Calculated maximum atomic spin moment and maximum gap near the Fermi level of point defects in crystals that contain sulfur

In this example we look at 15 point defects in crystals that contain sulfur. For each of them the table gives the maximum atomic spin moment and maximum gap near the Fermi level, all calculated with r2SCAN using VASP.

| crystal | crystal structure | defect | max. spin moment of an atom (μB) | max. gap near the Fermi level (eV) |
|---|---|---|---|---|
| Ga2TeS2 | I4_1md | 25% As | 0.394 | 1.2 |
| Sb2S3 | – | Sb vacancy (3-fold site), sheet, cell of 29 atoms | 0.189 | 1.0 |
| TiS3 | – | S vacancy (4-fold site), sheet, cell of 31 atoms | 0.324 | 0.7 |
| Mg7ZnS8 | Cmmm | Ag-doped, cell of 48 atoms | 0.242 | 1.8 |
| CsCSN | Pnma | B-doped, cell of 32 atoms | 0.457 | 3.8 |
| MgBe4Se4S | Imm2 | P-doped, cell of 50 atoms | 0.307 | 2.3 |
| NaCrS2 | R-3m | Br-doped, cell of 28 atoms | 3.288 | 1.3 |
| Li3NbS4 | P-43m | 25% As | 0.328 | 2.0 |
| ZnS | zinc blende | 3.7% Au | 0.240 | 2.1 |
| ZnGa2S4 | I-4 | Ga vacancy (site 2 of 2), cell of 34 atoms | 0.391 | 2.3 |
| AgGaS2 | I-42d | Ag vacancy, cell of 31 atoms | 0.049 | 1.7 |
| Rb2MnS2 | Ibam | Au-doped, cell of 30 atoms | 4.294 | 1.9 |
| InS | – | 25% P, sheet | 0.279 | 0.8 |
| Cr2CdS4 | spinel | Cr-on-Cd antisite, cell of 28 atoms | 3.618 | 0.5 |
| CrCuS2 | R3m | S interstitial, cell of 29 atoms | 3.049 | 0.5 |

Sorting the table by maximum atomic spin moment leaves the values of maximum gap near the Fermi level in no recognisable order, so the two appear unrelated in this set. Reading down the column, we find that the maximum atomic spin moment is largest for Au-doped Rb2MnS2, at 4.294 μB, and smallest for the Ag vacancy in AgGaS2, at 0.049 μB. The mean maximum atomic spin moment is 3.318 μB for the 3 crystals that contain chromium and 0.624 μB for the crystals that remain.